### A table of shear modulus and volume per atom for crystals that contain boron

Here we look at 17 crystals that contain boron. For each one, the table gives the shear modulus and volume per atom, calculated with PBE using the unnamed code.

<table>
<tr><th>crystal</th><th>shear modulus (GPa)</th><th>volume per atom (Å³)</th></tr>
<tr><td>In3BAs2P2 (R3m)</td><td>28</td><td>24.123</td></tr>
<tr><td>YInB2N4 (Cm)</td><td>32</td><td>12.843</td></tr>
<tr><td>LaGaB2O6 (R3)</td><td>35</td><td>12.039</td></tr>
<tr><td>Mg6Si2B (P-62m)</td><td>42</td><td>17.823</td></tr>
<tr><td>Al2Ga3BP6 (Cm)</td><td>57</td><td>19.089</td></tr>
<tr><td>BPO4 (I-4)</td><td>61</td><td>10.998</td></tr>
<tr><td>AlGa3B2P6 (Cm)</td><td>67</td><td>17.489</td></tr>
<tr><td>Y2ScBN4 (I4/mmm)</td><td>81</td><td>12.623</td></tr>
<tr><td>GaBO3 (R-3c)</td><td>99</td><td>8.912</td></tr>
<tr><td>AlBAsN (P3m1)</td><td>102</td><td>12.593</td></tr>
<tr><td>B4P3N (R3m)</td><td>132</td><td>10.379</td></tr>
<tr><td>AlBO3 (R-3c)</td><td>134</td><td>8.157</td></tr>
<tr><td>RuB2 (Fddd)</td><td>183</td><td>8.970</td></tr>
<tr><td>B3P2N (Cmc2_1)</td><td>195</td><td>9.616</td></tr>
<tr><td>B2PN (P-4m2)</td><td>209</td><td>8.777</td></tr>
<tr><td>Zr3NbB8 (P6/mmm)</td><td>222</td><td>10.008</td></tr>
<tr><td>B3PN2 (Cmc2_1)</td><td>251</td><td>7.747</td></tr>
</table>

As a rule, crystals with a higher shear modulus have a smaller volume per atom, though the rule does not hold in every case. We can see an exception when we compare AlGa3B2P6 with LaGaB2O6. AlGa3B2P6 has the higher shear modulus (67 GPa against 35 GPa), and yet its volume per atom of 17.489 Å³ is larger than the 12.039 Å³ of LaGaB2O6. The crystal with the highest shear modulus is B3PN2 (251 GPa), and the one with the lowest shear modulus is In3BAs2P2 (28 GPa).